Change in volume per atom and distance to the site's neighbours of point defects in crystals that contain gallium

We calculated the change in volume per atom and distance to the site's neighbours for 10 point defects in crystals that contain gallium, using PBEsol in Quantum ESPRESSO 7.5, and collected the results in the table that follows.

```
crystal     crystal structure                      defect  change in volume (%)  mean distance to neighbours (Å)
Al2GaIn3P6               P3m1                    16.7% Sn                  4.41                            2.792
Ga3Ru                P4_2/mnm                    4.17% Pb                  1.55                            2.655
AlGaInSb3                P3m1  Zn-doped, cell of 24 atoms                 −1.06                            2.615
GaInAsP                  Pmm2   S-doped, cell of 32 atoms                  1.04                            2.556
AlGaInAs3                P3m1                      25% Si                  0.38                            2.439
AlGaInN3                 P3m1  Ge-doped, cell of 36 atoms                  3.73                            2.408
Al2GaInO6                  R3  Pb-doped, cell of 40 atoms                  1.35                            2.309
Al3GaIn2N6                 Cm                    16.7% Hg                  3.91                            2.239
Ga3InO6                    R3  Ge-doped, cell of 40 atoms                  1.10                            1.965
AlGaB4N6                   Pm  Zn-doped, cell of 24 atoms                  5.79                            1.896
```

As far as this table goes, the distance to the site's neighbours and the change in volume per atom have no clear connection. The mean change in volume per atom is 4.48 % for the 3 crystals that contain nitrogen and 1.25 % for all the rest. AlGaInAs3 with 25% Si and Ge-doped AlGaInN3 have nearly the same distance to the site's neighbours, 2.439 Å and 2.408 Å, yet their changes in volume per atom are clearly apart, at 0.38 % and 3.73 %. Of all the crystals here, the change in volume per atom is largest for Zn-doped AlGaB4N6 (5.79 %) and smallest for Zn-doped AlGaInSb3 (−1.06 %).